## The minimum direct gaps of crystals of space group P3m1

For 13 crystals of space group P3m1, the minimum direct gaps were calculated with LAK, using VASP. The table collects the results. Before these calculations, all structures were relaxed with a different method, LDA. Mean atomic masses are given by the formula of each crystal and are not results of the calculations. Not all of these crystals are necessarily accessible. Calculations like these cannot decide that, and some structures exist only on paper.

```
crystal	minimum direct gap (eV)	mean atomic mass (u)
Al3In3Sb5P	0.2	88.8
Ga7InSb8	0.3	98.6
Zn5CdTe3S3	0.5	76.5
Al3Ga3Sb5P	0.6	77.5
GaAlSb2	0.8	85.1
Zn5HgSe6	1.3	83.4
Zn5HgTe6	1.3	107.8
Zn2TeSe	1.4	84.3
Ga7InN8	1.7	44.7
Zn5HgS6	1.9	60.0
MgZn3O4	2.0	35.6
GaAlN2	4.0	31.2
CaZrO3	4.3	35.9
```

- In general, the minimum direct gap is smaller where the mean atomic mass is higher, though not in every case.
- Compare Zn5HgTe6 with Zn5CdTe3S3: a higher mean atomic mass for Zn5HgTe6 (107.8 u against 76.5 u) comes with a larger minimum direct gap (1.3 eV against 0.5 eV).
- With almost equal mean atomic masses (35.6 u and 35.9 u), MgZn3O4 and CaZrO3 still differ clearly in minimum direct gap, at 2.0 eV and 4.3 eV.